# Comparison of effective hole mass and minimum direct gap across crystals that contain indium

For 12 crystals that contain indium, we calculated the effective hole mass and minimum direct gap with r2SCAN in VASP, and the results are collected below. Structures were not relaxed in these runs but taken from a prior relaxation with PBE.

```
crystal,hole mass (mₑ),minimum direct gap (eV)
AlGaIn2O6 (P-6m2),2.00,2.5
Y2GaInO6 (P-6m2),1.23,3.0
InGaZnO4 (R3m),1.16,1.6
YGaIn2N4 (Cm),1.15,0.9
ScInO3 (R-3c),0.83,2.4
Y2GaInN4 (Cm),0.60,1.3
In2BrCl (P4/mmm),0.30,1.5
AlIn5N6 (P31m),0.21,0.5
AlIn4P5 (R3m),0.21,1.2
Al2In5As3P4 (R3m),0.19,0.7
Ga3In2AsP4 (Imm2),0.17,1.1
Al2In3Sb3P2 (Imm2),0.12,0.5
```

The effective hole mass ranges from 0.12 mₑ for Al2In3Sb3P2 up to 2.00 mₑ for AlGaIn2O6. Crystals with a larger minimum direct gap mostly show a larger effective hole mass as well, with some exceptions. Comparing In2BrCl and YGaIn2N4 shows an exception. The minimum direct gap is larger for In2BrCl (1.5 eV) than for YGaIn2N4 (0.9 eV). The effective hole mass, however, is smaller for In2BrCl (0.30 mₑ) than for YGaIn2N4 (1.15 mₑ). Taking only the 4 crystals that contain oxygen, the mean effective hole mass is 1.30 mₑ. For the others it is 0.37 mₑ.